Calculated density, formation energy and mean nearest-neighbour distance for crystals of space group Cmmm that contain oxygen

The values in the table were obtained from PBEsol calculations in the unnamed plane-wave code and cover the density, formation energy and mean nearest-neighbour distance of 11 crystals of space group Cmmm that contain oxygen. The mean atomic mass in the table was not a result of the calculations but followed from the formula of each crystal.

```
crystal,density (g/cm³),mean atomic mass (u),formation energy (eV/atom),mean nearest-neighbour distance (Å)
ZnSn3O4,7.2,61,-0.92,2.2911
Hf4C3O,13.2,96,-1.47,2.2688
ZrTi2Pb3O9,8.2,64,-2.40,2.0863
NaTa2O5,8.0,58,-2.66,2.0746
HfSnO4,8.1,60,-2.62,2.0743
ZnCdO2,6.0,52,-1.20,2.0141
TiNb3O8,5.5,38,-2.72,1.9963
YWO4,7.3,56,-2.66,1.9950
SiSn2PbO8,7.3,50,-1.70,1.9262
AlMoO4,5.3,31,-2.43,1.8958
Fe4TeSO12,5.7,32,-1.12,1.8097
```

On the whole, the mean atomic mass was higher where the density was higher, although the tendency was not strict. Comparing NaTa2O5 with ZnSn3O4 went against the tendency: the density of NaTa2O5 was higher (8.0 g/cm³ against 7.2 g/cm³), yet its mean atomic mass was lower (58 u against 61 u).

Although the atoms of ZnSn3O4 were heavier, it was the less dense of the two because they took up more room, with a volume per atom of 14.07 Å³ against 12.11 Å³ for NaTa2O5. The highest density in the table was found for Hf4C3O (13.2 g/cm³), the lowest density for AlMoO4 (5.3 g/cm³).